Table of band gaps for crystals that contain lithium

We calculate the band gaps of 10 crystals that contain lithium with PBE in FLEUR, and the table below gives the results. The formula alone gives the mean atomic mass, so this column is not a calculated result.

| crystal | structure | mean atomic mass (u) | band gap (eV) |
|---|---|---|---|
| Li6LaYBi4 | P2/m | 92 | 0.000 |
| LiCl | NiAs type | 21 | 6.227 |
| Li2ZrO3 | C2/c | 26 | 3.924 |
| Li2TaSbO6 | P4/m | 41 | 1.653 |
| LiZnCu2 | P4/mmm | 50 | 0.000 |
| LiTaS2 | P6_3/mmc | 63 | 0.171 |
| NaLiTe2 | P6_3/mmc | 71 | 0.000 |
| LiAg2Sn | Heusler | 85 | 0.000 |
| Li4GaBSb2 | R-3m | 44 | 0.000 |
| LiCl | CsCl type | 21 | 4.381 |

Crystals with a higher mean atomic mass mostly have a smaller band gap. LiTaS2 and Li4GaBSb2 go against this tendency. The mean atomic mass of LiTaS2 is higher (63 u against 44 u), yet its band gap is larger (0.171 eV against 0.000 eV).